# Crystals that contain vanadium: calculated minimum direct gaps

For 11 crystals that contain vanadium, the minimum direct gaps were calculated with G0W0@PBE using VASP 6.6.1 and are given below. Structural relaxation was done separately, with PBEsol, before these calculations. The column with the mean atomic mass follows from the formula alone.

| crystal | structure | minimum direct gap (eV) | mean atomic mass (u) |
|---|---|---|---|
| Mg2VBO6 | R3 | 5.31 | 21 |
| VBO4 | I-4 | 5.25 | 21 |
| KV2HO6 | R3 | 3.95 | 24 |
| Li4VInO6 | Cm | 5.14 | 24 |
| V2AgHO6 | R3 | 2.04 | 31 |
| Li2TaVO6 | R3 | 4.15 | 34 |
| Li2VBiO6 | R3 | 2.33 | 37 |
| LaV2InO8 | I-4m2 | 4.07 | 40 |
| TaVO5 | Cm | 3.41 | 45 |
| BiVO4 | I4_1/a | 3.40 | 54 |
| VFeSb | half-Heusler | 0.96 | 76 |

Among these crystals, the minimum direct gap is largest for Mg2VBO6, at 5.31 eV, and smallest for VFeSb, at 0.96 eV. In general, the minimum direct gap is smaller where the mean atomic mass is higher. LaV2InO8 and V2AgHO6 run against this tendency. The mean atomic mass is 40 u for LaV2InO8 and 31 u for V2AgHO6, but the minimum direct gap of LaV2InO8, 4.07 eV, is larger than that of V2AgHO6, 2.04 eV.